# Calculated lattice parameter c, density and maximum zone-centre phonon frequency without LO shift of crystals of space group P4/m that contain iodine

The table below lists the lattice parameter c, density and maximum zone-centre phonon frequency without LO shift of 6 crystals of space group P4/m that contain iodine, all calculated with PBE in VASP.

| crystal | c (Å) | density (g/cm³) | max. phonon at Γ, no LO shift (cm⁻¹) |
|---|---|---|---|
| LiAg2SbI6 | 5.574 | 4.77 | 269.60 |
| LiCu2SbI6 | 5.460 | 4.42 | 319.44 |
| Na2LiSbI6 | 5.859 | 3.89 | 157.50 |
| Na2CuSbI6 | 5.877 | 4.38 | 122.28 |
| KNa2SbI6 | 6.166 | 3.39 | 234.86 |
| LiAu2SbI6 | 5.436 | 5.54 | 328.70 |

Broadly speaking, the crystals with a higher density are those with a smaller lattice parameter c, though the link is a tendency rather than a rule. LiAg2SbI6 and LiCu2SbI6 go against this tendency. LiAg2SbI6 has the higher density (4.77 g/cm³ against 4.42 g/cm³), yet its lattice parameter c is larger: 5.574 Å against 5.460 Å. The density is highest for LiAu2SbI6, at 5.54 g/cm³, and lowest for KNa2SbI6, at 3.39 g/cm³. Averaging the density over the 3 crystals that contain sodium gives 3.89 g/cm³, compared with 4.91 g/cm³ for the rest.

It should be kept in mind that such calculations cannot tell us whether every one of these crystals can be made. Some are known only on paper.